A survey of volumes per atom in crystals that contain tellurium

Using the unnamed code with r2SCAN+rVV10, the volumes per atom were calculated for 10 crystals that contain tellurium, and the results are gathered in the table. The mean atomic mass is included for reference. It follows from the formula and is not an outcome of the calculations.

```
crystal         structure  mean atomic mass (u)  volume per atom (Å³)
HgTe          zinc blende                   164                34.750
WMo2Te2Se2S2         P3m1                    95                21.888
CdSb4Te7            P-3m1                   124                31.930
Zr4Te3Se3S2          P3m1                    87                27.014
Cd3TeS2            I4/mmm                    88                22.729
SbTe                P-3m1                   125                32.320
Hg5TeSe3S            Imm2                   140                29.392
Ge4TeSeO2              Pm                    66                20.665
Ga2Fe2Te5           P-3m1                    99                27.340
ZrNbTe2S2           P-6m2                    84                24.125
```

The mean atomic mass and the volume per atom tend to rise together, with a higher mean atomic mass generally accompanied by a larger volume per atom. Still, there are departures from the trend, such as WMo2Te2Se2S2 and Zr4Te3Se3S2. Here WMo2Te2Se2S2 has the higher mean atomic mass, at 95 u against 87 u, while its volume per atom is smaller, at 21.888 Å³ against 27.014 Å³.

It is worth keeping in mind that such calculations say nothing about whether every one of these crystals can be made. Some are known only on paper.